## Point defects in crystals that contain aluminium: calculated change in volume per atom, distance to the site's neighbours and density of states near the Fermi level

I ran LDA calculations in CP2K 2026.2 for 17 point defects in crystals that contain aluminium, and the table gives the resulting change in volume per atom, distance to the site's neighbours and density of states near the Fermi level.

| crystal | crystal structure | defect | change in volume (%) | mean distance to neighbours (Å) | DOS within 0.4 eV of the Fermi level (states/eV per atom) |
|---|---|---|---|---|---|
| Al2Cu | antifluorite | 6.25% Ge | -0.063 | 2.4530 | 0.27 |
| Zr2Al4C5 | R-3m | 25% Sn | 5.063 | 2.1572 | 0.10 |
| Al7Cu | C2/m | 3.57% Si, −3.6% biaxial strain in the (001) plane | -0.319 | 2.7276 | 0.34 |
| YAl2 | cubic Laves | Si-doped, cell of 24 atoms | -0.991 | 2.7292 | 0.47 |
| Al10CoMo | R-3 | 2.5% Zn | -0.207 | 2.7462 | 0.43 |
| AlNi | CsCl type | Sb-doped, cell of 32 atoms | 2.354 | 2.5262 | 0.40 |
| NaAlSi | P4/nmm | 6.25% Mg | -0.797 | 3.2440 | 0.17 |
| Al2CS | R3m | 25% P | 0.412 | 1.7597 | 0.19 |
| GaAl3As4 | C2/m | 25% Se, −1.2% biaxial strain in the (11-20) plane | 0.593 | 2.7315 | 0.18 |
| ScAl3 | P4/mmm | 4.17% Ge, −1.5% biaxial strain in the (001) plane | 0.218 | 2.8611 | 0.32 |
| Al2GaAs3 | Immm | 10% Si | -0.308 | 2.5569 | 0.42 |
| CaAl2 | cubic Laves | Cd-doped, cell of 48 atoms | 0.412 | 2.8113 | 0.50 |
| AlGaPN | Pmm2 | Zn-doped, cell of 32 atoms | -0.352 | 2.1899 | 0.12 |
| AlGaAsN | P3m1 | Cd-doped, −1% biaxial strain in the (0001) plane, cell of 36 atoms | 1.445 | 2.1647 | 0.16 |
| Cr2AlC | P6_3/mmc | 25% Ni | -0.215 | 1.9498 | 0.62 |
| MnAl | P4/mmm | 25% Ga | 0.275 | 2.5952 | 0.55 |
| Al2CoNi4Si3 | Amm2 | 12.5% Ag | 4.908 | 2.6513 | 0.38 |

In this table the distance to the site's neighbours and the density of states near the Fermi level showed no clear relation. The density of states near the Fermi level ranged from 0.10 states/eV per atom for Zr2Al4C5 with 25% Sn up to 0.62 states/eV per atom for Cr2AlC with 25% Ni.

Al10CoMo with 2.5% Zn and GaAl3As4 with 25% Se had nearly the same distance to the site's neighbours (2.7462 Å and 2.7315 Å) but clearly different density of states near the Fermi level: 0.43 states/eV per atom against 0.18 states/eV per atom. For the 4 crystals that contain gallium, the density of states near the Fermi level averaged 0.22 states/eV per atom, compared with 0.36 states/eV per atom for the remaining ones.